Calculations with HSE06 in the unnamed code gave the mean nearest-neighbour distance and minimum direct gap of 12 crystals that contain cadmium. The table below shows the results.

| crystal | structure | mean nearest-neighbour distance (Å) | minimum direct gap (eV) |
|---|---|---|---|
| Lu2CdSiO6 | R-3 | 1.924 | 5.37 |
| CdGeO3 | R-3 | 1.946 | 3.54 |
| CdSnO3 | R-3 | 2.082 | 2.91 |
| CdAg2SiS4 | I-42m | 2.298 | 2.26 |
| ZnGa2CdCu2S6 | P1 | 2.305 | 1.64 |
| CdSiP2 | I-42d | 2.333 | 2.01 |
| Cd2Si2AsP3 | C2 | 2.345 | 1.92 |
| CdSiAs2 | I-42d | 2.437 | 1.42 |
| Mg2CdSeS2 | Cmc2_1 | 2.489 | 3.38 |
| MgCdSe2 | P-4m2 | 2.600 | 2.43 |
| CdCuAgSiTe4 | I-4 | 2.616 | 1.16 |
| CdSe | R3m | 2.660 | 1.51 |

The minimum direct gap ranges from 1.16 eV for CdCuAgSiTe4 to 5.37 eV for Lu2CdSiO6. Crystals with a larger mean nearest-neighbour distance mostly have a smaller minimum direct gap. The tendency does not hold for Mg2CdSeS2 and ZnGa2CdCu2S6. The mean nearest-neighbour distance of Mg2CdSeS2 is larger: 2.489 Å against 2.305 Å. But its minimum direct gap is larger: 3.38 eV against 1.64 eV. The mean minimum direct gap is 3.94 eV for the 3 crystals that contain oxygen. It is 1.97 eV for the rest.